Here you will find 6 crystals of the CsCl type, each with its volume per atom and maximum zone-centre phonon frequency without LO shift. None of these values are measured. They come from SCAN calculations run in GPAW.

| crystal | volume per atom (Å³) | max. phonon at Γ, no LO shift (cm⁻¹) |
|---|---|---|
| GaNi | 11.765 | 214.05 |
| NiHg | 14.902 | 177.11 |
| ZnAu | 15.365 | 136.04 |
| TaRu | 15.492 | 130.31 |
| ZrRu | 17.187 | 190.08 |
| YAu | 22.574 | 109.02 |

The volume per atom and the maximum zone-centre phonon frequency without LO shift mostly move in opposite directions: a larger volume per atom usually comes with a lower maximum zone-centre phonon frequency without LO shift. ZrRu and ZnAu go against this tendency. ZrRu has the larger volume per atom of the two (17.187 Å³ against 15.365 Å³), yet its maximum zone-centre phonon frequency without LO shift (190.08 cm⁻¹) is higher than that of ZnAu (136.04 cm⁻¹). The largest volume per atom here is that of YAu, 22.574 Å³, and the smallest is that of GaNi, 11.765 Å³.